# Table of maximum zone-centre phonon frequency without LO shift and density for crystals that contain palladium

Listed below are 7 crystals that contain palladium with their maximum zone-centre phonon frequency without LO shift and density, as obtained from PBE calculations in Quantum ESPRESSO.

```
crystal	max. phonon at Γ, no LO shift (cm⁻¹)	density (g/cm³)
AuPd (CsCl type)	163.44	15.1
FePd (CsCl type)	173.54	9.5
MgPd3 (Cu3Au type)	249.23	9.1
BePd (CsCl type)	359.63	8.5
PdS (P4_2/mmc)	388.85	5.9
PdSiGe (P4/nmm)	390.79	6.9
Li2PdH4 (I4/mmm)	1887.14	3.1
```

For most crystals in the table, a higher maximum zone-centre phonon frequency without LO shift is accompanied by a lower density. One deviation is found for PdSiGe and PdS. The maximum zone-centre phonon frequency without LO shift is 390.79 cm⁻¹ for PdSiGe and 388.85 cm⁻¹ for PdS, while the density is 6.9 g/cm³ and 5.9 g/cm³, so the density of PdSiGe is higher despite its higher maximum zone-centre phonon frequency without LO shift. Among the listed crystals, the density of AuPd is highest and that of Li2PdH4 is lowest, with 15.1 g/cm³ and 3.1 g/cm³ respectively.